# Crystals of three elements: volume per atom, density and minimum direct gap

We tabulate the volume per atom, density and minimum direct gap for 14 crystals of three elements. Every entry was calculated. The method is optB86b-vdW, and the program is VASP 6.6.1.

```
crystal                    volume per atom (Å³)  density (g/cm³)  minimum direct gap (eV)
K2PdS2 (Immm)                             23.80            3.471                      1.6
WSeS (P-3m1)                              19.31            8.452                      1.7
Mo2TeSe3 (P-3m1)                          21.63            7.120                      0.8
TiSiC2 (P3m1)                             11.74            3.534                      0.9
AlB3N4 (P-6m2)                            10.67            2.245                      2.4
ZrTiO4 (P-4m2)                            10.58            5.310                      2.4
Ca2AuSb (Heusler)                         25.77            6.425                      0.3
MoSeS (P-3m1)                             19.20            5.966                      1.6
Pb4TeSe3 (Pm-3m)                          30.54            8.109                      0.2
HfPbO3 (P4mm)                             14.21           10.135                      2.6
Bi4Te3Se3 (C2)                            31.53            7.666                      0.5
PbTiO3 (cubic perovskite)                 12.19            8.257                      1.6
Ga3AlAs4 (P3m1)                           23.24            4.786                      0.5
GaAlN2 (R-3m)                              8.95            5.785                      2.7
```

Crystals with a larger minimum direct gap mostly have a smaller volume per atom. This is a tendency, not a strict rule. Compare WSeS with TiSiC2. The minimum direct gap is larger for WSeS, at 1.7 eV against 0.9 eV. The volume per atom of WSeS, 19.31 Å³, is nevertheless larger than that of TiSiC2, 11.74 Å³. Compare also K2PdS2 with Mo2TeSe3. The minimum direct gap is larger for K2PdS2, at 1.6 eV against 0.8 eV. The volume per atom does not follow. For K2PdS2 it is 23.80 Å³, and for Mo2TeSe3 it is 21.63 Å³, so it is larger for K2PdS2.